The table lists the band gaps of 9 crystals of space group Cmmm, calculated with PBEsol in SIESTA 5.4.2. Prior to these calculations, all structures were relaxed with r2SCAN. No calculation is needed for the mean atomic mass, which follows from the composition given by the formula.

```
crystal,mean atomic mass (u),band gap (eV)
YSc5N6,33.1,0.00
Sc2GaInN4,41.3,0.50
LaNbO4,49.3,1.87
Al6Co2RhRu3,57.2,0.00
YNbO4,41.0,2.16
ScNbO4,33.6,2.00
TiNbAl6,37.8,0.00
TaVO5,44.6,0.00
BaSrHf2O6,67.8,3.51
```

Down the group, the band gap does not change monotonically: ScNbO4 2.00 eV, YNbO4 2.16 eV, LaNbO4 1.87 eV. The band gap shows no systematic dependence on the mean atomic mass for these crystals. Among the entries, 5 crystals contain oxygen. Their mean band gap is 1.91 eV, against 0.12 eV for the rest of the table. Although the mean atomic mass of Sc2GaInN4, 41.3 u, is almost equal to that of YNbO4, 41.0 u, their band gaps differ clearly, at 0.50 eV and 2.16 eV. Not all of these crystals are necessarily makeable, and calculations of this kind do not decide the matter. Some exist only on paper.